**Computed band gaps for a set of crystals of four elements**

The table lists the band gaps of 10 crystals of four elements, calculated with LDA in Quantum ESPRESSO. Prior to these calculations, the structures were relaxed with r2SCAN+D3(BJ). The mean atomic mass was not calculated but followed directly from the formula of each crystal.

| crystal | structure | band gap (eV) | mean atomic mass (u) |
|---|---|---|---|
| SbAsI3Cl3 | P3 | 2.45 | 85 |
| TaReMo2S8 | Pmm2 | 0.58 | 68 |
| ZrPtSe2S2 | Pm | 0.40 | 85 |
| ZrSn3Se3S5 | P1 | 0.33 | 70 |
| W2Mo2Se3S5 | P3m1 | 0.29 | 80 |
| Hf2TeSeS2 | Cm | 0.00 | 105 |
| Zr2TeSeS2 | Cm | 0.00 | 76 |
| ZrPtAs2Cl2 | P2/m | 0.00 | 85 |
| NbW3SeS7 | P3m1 | 0.00 | 79 |
| VW2MoS8 | Pmm2 | 0.00 | 64 |

A comparison of the band gap with the mean atomic mass revealed no systematic connection for these crystals.